### Table of density and mean nearest-neighbour distance: crystals that contain oxygen

The table gives density and mean nearest-neighbour distance for 11 crystals that contain oxygen, calculated with SevenNet-0 in SevenNet 0.13.0. Mean atomic mass is not a calculated result. It follows from the formula.

| crystal | structure | density (g/cm³) | mean atomic mass (u) | mean nearest-neighbour distance (Å) |
|---|---|---|---|---|
| Ti2SnO6 | C222 | 2.67 | 34 | 1.83 |
| Sc3InO6 | Cm | 4.53 | 35 | 2.06 |
| NbAsO5 | P4/nmm | 4.28 | 35 | 1.73 |
| YScO3 | P6_3/mmc | 4.35 | 36 | 2.12 |
| CaHfAl2O6 | Imm2 | 6.02 | 37 | 1.95 |
| Mg3Cd5O8 | Pm | 5.25 | 48 | 2.09 |
| ZrHf2SiO8 | Amm2 | 7.35 | 50 | 1.92 |
| Zr2CO | Imma | 6.88 | 53 | 2.31 |
| Sr2HfNbO6 | I4/m | 6.56 | 54 | 2.18 |
| KHf2BiO6 | Pmm2 | 8.07 | 70 | 2.16 |
| YTlAgAuO4 | P3m1 | 8.01 | 83 | 2.13 |

A larger mean nearest-neighbour distance tends to go with a higher mean atomic mass, though not in every case. Not every pair follows the tendency. YScO3 has a larger mean nearest-neighbour distance than ZrHf2SiO8 (2.12 Å and 1.92 Å), but its mean atomic mass is lower (36 u and 50 u). Likewise for Zr2CO and YTlAgAuO4. The mean nearest-neighbour distance of Zr2CO is larger (2.31 Å against 2.13 Å), but its mean atomic mass is lower (53 u against 83 u). Of the crystals listed, Zr2CO has the largest mean nearest-neighbour distance (2.31 Å). The smallest belongs to NbAsO5 (1.73 Å). YScO3 (2.12 Å) and YTlAgAuO4 (2.13 Å) are close in mean nearest-neighbour distance, yet their mean atomic mass values, 36 u and 83 u, differ clearly.